Crystals that contain silicon and their minimum direct gap, mean nearest-neighbour distance and formation energy

For 17 crystals that contain silicon we ran SCAN calculations in VASP. The table shows the resulting minimum direct gap, mean nearest-neighbour distance and formation energy.

| crystal | structure | minimum direct gap (eV) | mean nearest-neighbour distance (Å) | formation energy (eV/atom) |
|---|---|---|---|---|
| CdSiAs2 | I-42d | 1.02 | 2.432 | -0.17 |
| Mg4HfSiO8 | F-43m | 5.28 | 1.860 | -3.22 |
| Si3As4 | P-43m | 0.81 | 2.394 | -0.03 |
| HfSi2SnO8 | Cmmm | 3.62 | 1.835 | -2.77 |
| MoSi2 | P6_222 | 0.74 | 2.550 | -0.42 |
| TiSiO4 | Cmmm | 1.45 | 1.819 | -3.11 |
| Mg4SiGeO8 | F-43m | 4.73 | 1.810 | -2.88 |
| BaNa2SiS4 | I-42m | 3.35 | 2.417 | -1.55 |
| Si5Ge | I-4m2 | 0.82 | 2.360 | 0.01 |
| SiC | zinc blende | 5.07 | 1.885 | -0.34 |
| MgSiN2 | R3m | 2.11 | 1.776 | -1.06 |
| Mg4SiPbO8 | F-43m | 2.28 | 1.886 | -2.59 |
| RuSi | P2_13 | 0.42 | 2.380 | -0.68 |
| TiSiC2 | P3m1 | 1.24 | 1.913 | -0.23 |
| Si2Ge | I4_1/amd | 0.68 | 2.366 | 0.01 |
| HfSiO4 | F-43m | 5.33 | 1.665 | -3.33 |
| Ca3SiO | Pm-3m | 0.15 | 2.542 | -1.65 |

If you compare pairs of crystals, the one with the larger mean nearest-neighbour distance mostly has the smaller minimum direct gap. The tendency does not hold for SiC and MgSiN2. The mean nearest-neighbour distance of SiC is 1.885 Å and that of MgSiN2 is 1.776 Å, but the minimum direct gap of SiC (5.07 eV) is larger than that of MgSiN2 (2.11 eV). Likewise, CdSiAs2 and Si2Ge do not follow the pattern. Although the mean nearest-neighbour distance of CdSiAs2 (2.432 Å) is larger than that of Si2Ge (2.366 Å), the minimum direct gap of CdSiAs2 (1.02 eV) is larger than that of Si2Ge (0.68 eV). The mean minimum direct gap is 4.74 eV for the 3 crystals that contain hafnium and 1.78 eV for all others. The mean nearest-neighbour distance of Mg4HfSiO8 (1.860 Å) is very close to that of Mg4SiPbO8 (1.886 Å). Their minimum direct gap, 5.28 eV and 2.28 eV, is clearly different. The largest minimum direct gap in the table belongs to HfSiO4 (5.33 eV). The smallest minimum direct gap belongs to Ca3SiO (0.15 eV).